Calculations with LDA in SIESTA give the distance to the site's neighbours and change in volume per atom of the 14 point defects in crystals that contain sulfur listed in the table below.

| crystal | crystal structure | defect | mean distance to neighbours (Å) | change in volume (%) |
|---|---|---|---|---|
| GaS | P6_3/mmc | 6.25% C | 1.9578 | -2.255 |
| WMoTeS3 | P3m1 | N-doped, cell of 24 atoms | 2.0145 | -1.456 |
| TiPtS4 | P-3m1 | Ga-doped, cell of 24 atoms | 2.4507 | -0.072 |
| KMo3S3 | P6_3/m | 8.33% W | 2.5989 | 0.124 |
| NbW3S8 | Imm2 | 6.25% Cl | 2.4558 | 0.266 |
| ScNbSe2S2 | P3m1 | 25% Cl | 2.6073 | 1.014 |
| Ge4Se3S | Pm | 8.33% Bi | 2.7990 | 1.080 |
| PdS | P4_2/m | 12.5% Au | 2.3798 | 1.406 |
| ZnCd2HgS4 | P3m1 | 25% As | 2.5938 | 1.586 |
| ZrSnSe2S2 | P2/m | 12.5% Cl, +3% biaxial strain in the (100) plane | 2.7950 | 1.685 |
| PtSnS4 | P2/m | 25% As, −2.25% biaxial strain in the (001) plane | 2.6916 | 2.677 |
| ZnS | zinc blende | Br-doped, cell of 32 atoms | 2.6033 | 3.302 |
| CdHgS2 | Cm | 16.7% Cl | 2.7433 | 4.468 |
| CdS | rock salt | 25% Sb | 2.7193 | 5.080 |

On the whole, the distance to the site's neighbours is larger where the change in volume per atom is larger. This is a tendency, not a strict law. Exceptions exist, and Br-doped ZnS and Ge4Se3S with 8.33% Bi provide one. Although Br-doped ZnS has the larger change in volume per atom of the two, 3.302 % against 1.080 %, its distance to the site's neighbours of 2.6033 Å is smaller than that of Ge4Se3S with 8.33% Bi, 2.7990 Å. The change in volume per atom spans a range from -2.255 % for GaS with 6.25% C up to 5.080 % for CdS with 25% Sb. Averaged over the 3 crystals that contain cadmium, the change in volume per atom comes to 3.711 %, compared with 0.706 % for the rest.